### Poisson's ratio and maximum zone-centre phonon frequency without LO shift of crystals of space group F-43m that contain cadmium

Calculations with PBEsol, performed in GPAW, provide the Poisson's ratio and maximum zone-centre phonon frequency without LO shift of the 8 crystals of space group F-43m that contain cadmium tabulated below.

```
crystal	Poisson's ratio	max. phonon at Γ, no LO shift (cm⁻¹)
Li2InCd	0.2589	323.7
LiCdPtSn	0.3624	309.9
Li2CdIr	0.3811	384.6
Li2MgCd	0.2803	336.4
Li2CdAg	0.3762	356.8
LiCdAuSn	0.4302	262.4
LiGaCdPt	0.3909	344.2
Li2TlCd	0.2869	305.1
```

Within this set, the maximum zone-centre phonon frequency without LO shift shows no evident dependence on the Poisson's ratio. Of all crystals listed, Li2CdIr shows the highest maximum zone-centre phonon frequency without LO shift (384.6 cm⁻¹). At the other end of the range stands LiCdAuSn, with 262.4 cm⁻¹.